# Hydrogen interstitials in crystals that contain nitrogen and their calculated defect formation energy and maximum shift of a host atom

Listed below are the calculated defect formation energy and maximum shift of a host atom of 12 hydrogen interstitials in crystals that contain nitrogen. All values come from PBEsol calculations carried out in VASP 6.6.1.

```
crystal    crystal structure                                                                    defect  defect formation energy (eV)  max. shift of a host atom (Å)
Ta2N                   P-31m                                          H interstitial, cell of 28 atoms                          0.08                            0.0
ZrMoN2                 P-6m2                                          H interstitial, cell of 33 atoms                          0.45                            0.1
TaN                  WC type                                          H interstitial, cell of 37 atoms                          1.01                            0.1
ScGaIn2N4               P3m1                                          H interstitial, cell of 33 atoms                          1.13                            0.2
Hf3Si3N8                  R3                                          H interstitial, cell of 29 atoms                          1.18                            0.3
ScAlN2                  R-3m                                          H interstitial, cell of 29 atoms                          1.83                            0.1
Ge2SiN4                   Cc                                          H interstitial, cell of 29 atoms                          2.02                            0.1
Al4GaInN6                 Cm                                          H interstitial, cell of 37 atoms                          2.17                            0.4
Al3InN4                   Cm                                          H interstitial, cell of 33 atoms                          2.19                            0.8
GaN                 wurtzite  H interstitial, +1% biaxial strain in the (0001) plane, cell of 37 atoms                          2.68                            0.6
Si5GeN8                   Pm                                          H interstitial, cell of 29 atoms                          2.88                            0.5
GaAl3N4                Pm-3m                                          H interstitial, cell of 33 atoms                          3.96                            0.2
```

The table shows a tendency for the defect formation energy to be higher in crystals whose maximum shift of a host atom is larger. An exception is found in the H interstitial in ScGaIn2N4 and the H interstitial in Ge2SiN4: although the maximum shift of a host atom of the H interstitial in ScGaIn2N4 is larger (0.2 Å against 0.1 Å), its defect formation energy is lower than that of the H interstitial in Ge2SiN4 (1.13 eV against 2.02 eV).

The defect energies are for neutral defects, with atoms exchanged with the pure elements.